Outward shift of the neighbours, defect formation energy and maximum shift of a host atom of oxygen vacancies

Here we look at 9 oxygen vacancies. For each one, the outward shift of the neighbours, defect formation energy and maximum shift of a host atom were computed with MACE-MPA-0, using MACE, and the results are collected in the table.

```
crystal      crystal structure                                               defect  mean outward shift of neighbours (Å)  defect formation energy (eV)  max. shift of a host atom (Å)
Si2CO6                      C2            O vacancy (site 3 of 3), cell of 35 atoms                                 -0.24                          6.02                            0.4
Mg3ZnSiGeO8               P3m1            O vacancy (site 3 of 4), cell of 27 atoms                                 -0.16                          6.61                            0.2
Al2Ga2SiO8                C2/m  O vacancy (next to 1 Al and 3 Ga), cell of 38 atoms                                 -0.04                          6.46                            0.3
Mg5Zn2O7                  C2/m  O vacancy (next to 5 Mg and 1 Zn), cell of 55 atoms                                  0.00                          6.53                            0.4
NbPbO3        cubic perovskite                          O vacancy, cell of 39 atoms                                  0.01                          3.78                            0.4
LaYO3                       Cm            O vacancy (site 7 of 9), cell of 29 atoms                                  0.15                          6.33                            0.2
Zr3HfO8                  P-4m2            O vacancy (site 2 of 4), cell of 47 atoms                                  0.16                          4.82                            0.3
CdCu3O4                   P3m1            O vacancy (site 3 of 4), cell of 31 atoms                                  0.36                          1.24                            0.4
NbBO4                 I4_1/amd                          O vacancy, cell of 35 atoms                                  0.44                          4.76                            0.4
```

Sort the rows by outward shift of the neighbours and the defect formation energy mostly drops as you go, so a larger outward shift of the neighbours usually means a lower defect formation energy. The O vacancy in Mg5Zn2O7 and the O vacancy in Si2CO6 run against this tendency. The O vacancy in Mg5Zn2O7 has the larger outward shift of the neighbours of the two (0.00 Å and -0.24 Å), while its defect formation energy is higher (6.53 eV and 6.02 eV). A mean defect formation energy of 6.36 eV for the 3 crystals that contain silicon stands against 4.58 eV for all the others. Of all the crystals listed, the O vacancy in Mg3ZnSiGeO8 has the highest defect formation energy and the O vacancy in CdCu3O4 the lowest defect formation energy, with 6.61 eV and 1.24 eV.